**Crystals that contain oxygen: density, band gap and volume per atom**

The following table gathers the density, band gap and volume per atom of 8 crystals that contain oxygen. All values come from calculations with PBE, carried out in the unnamed code.

```json
[
  {"crystal": "LaLuY2O6 (P3m1)", "density (g/cm³)": 6.8, "band gap (eV)": 3.9, "volume per atom (Å³)": 14.30},
  {"crystal": "FeSnBi2O6 (Cm)", "density (g/cm³)": 7.6, "band gap (eV)": 0.0, "volume per atom (Å³)": 15.04},
  {"crystal": "Cr2AuRuO4 (C2/m)", "density (g/cm³)": 8.3, "band gap (eV)": 0.0, "volume per atom (Å³)": 11.71},
  {"crystal": "Na2Nb2Se3O3 (R3)", "density (g/cm³)": 4.6, "band gap (eV)": 0.6, "volume per atom (Å³)": 18.61},
  {"crystal": "NaCoO2 (R-3m)", "density (g/cm³)": 4.9, "band gap (eV)": 0.9, "volume per atom (Å³)": 9.64},
  {"crystal": "ZrSO (P4/nmm)", "density (g/cm³)": 5.6, "band gap (eV)": 0.8, "volume per atom (Å³)": 13.89},
  {"crystal": "MgZn4CoO6 (P3m1)", "density (g/cm³)": 5.0, "band gap (eV)": 0.0, "volume per atom (Å³)": 12.24},
  {"crystal": "RbTaO3 (cubic perovskite)", "density (g/cm³)": 7.8, "band gap (eV)": 2.1, "volume per atom (Å³)": 13.44}
]
```

For these crystals, knowing the density tells us little about the band gap, since the two are not clearly related here.